Computed values of minimum optical phonon frequency, minimum direct gap and maximum zone-centre phonon frequency without LO shift for crystals of three elements

For this report I calculated the minimum optical phonon frequency, minimum direct gap and maximum zone-centre phonon frequency without LO shift of 16 crystals of three elements with rVV10, using Quantum ESPRESSO, and the results are collected in the table. The column with the mean atomic mass only depends on the formula, so it is not a calculated result.

| crystal | structure | min. optical phonon at Γ (cm⁻¹) | minimum direct gap (eV) | max. phonon at Γ, no LO shift (cm⁻¹) | mean atomic mass (u) |
|---|---|---|---|---|---|
| Rb2CaH4 | I4/mmm | 60.9 | 3.2 | 1190 | 30.72 |
| AlB2N3 | Fmm2 | 95.9 | 3.6 | 1170 | 15.10 |
| PbSeO3 | P2_1/m | 49.6 | 2.7 | 725 | 66.83 |
| WMoS4 | P-6m2 | 27.0 | 1.4 | 445 | 68.01 |
| NaYF4 | R-3m | 106.5 | 6.4 | 444 | 31.31 |
| NaNbS2 | P6_3/mmc | 56.3 | 1.3 | 395 | 45.00 |
| WMoSe4 | P-6m2 | 23.3 | 1.2 | 330 | 99.28 |
| Mo2Te3Se | P3m1 | 23.1 | 0.7 | 296 | 108.95 |
| Ge2SeS | Pmn2_1 | 32.1 | 1.1 | 287 | 64.07 |
| WMoTe4 | P-6m2 | 22.4 | 0.8 | 270 | 131.70 |
| W2Te3Se | P3m1 | 21.6 | 0.7 | 258 | 138.24 |
| HfPtSi | half-Heusler | 174.8 | 2.0 | 244 | 133.89 |
| Y2Ge2Te5 | P-3m1 | -42.4 | 0.9 | 182 | 106.79 |
| Pb2SeS | P4/nmm | 18.4 | 0.4 | 179 | 131.36 |
| GeBi4Te7 | P-3m1 | 10.0 | 0.4 | 140 | 150.15 |
| SnPb2I6 | P-3m1 | 15.4 | 1.8 | 137 | 143.83 |

As far as I can see, the mean atomic mass tends to be lower where the maximum zone-centre phonon frequency without LO shift is higher, with some exceptions. I noticed at least one case that does not fit. With 270 cm⁻¹, the maximum zone-centre phonon frequency without LO shift of WMoTe4 is higher than the 182 cm⁻¹ of Y2Ge2Te5, but the mean atomic mass of WMoTe4 is higher, at 131.70 u against 106.79 u. The comparison of W2Te3Se with Pb2SeS breaks the tendency too: W2Te3Se has a higher maximum zone-centre phonon frequency without LO shift, 258 cm⁻¹ rather than 179 cm⁻¹, but a mean atomic mass that is higher, 138.24 u rather than 131.36 u. For WMoS4 445 cm⁻¹, WMoSe4 330 cm⁻¹, WMoTe4 270 cm⁻¹, where only one element changes down a group, I found that the maximum zone-centre phonon frequency without LO shift goes down with each step. Of all the crystals in the table, Rb2CaH4 has the highest maximum zone-centre phonon frequency without LO shift (1190 cm⁻¹) and SnPb2I6 the lowest (137 cm⁻¹). In the table, a negative frequency stands for an imaginary one, which means the structure is not stable in this form.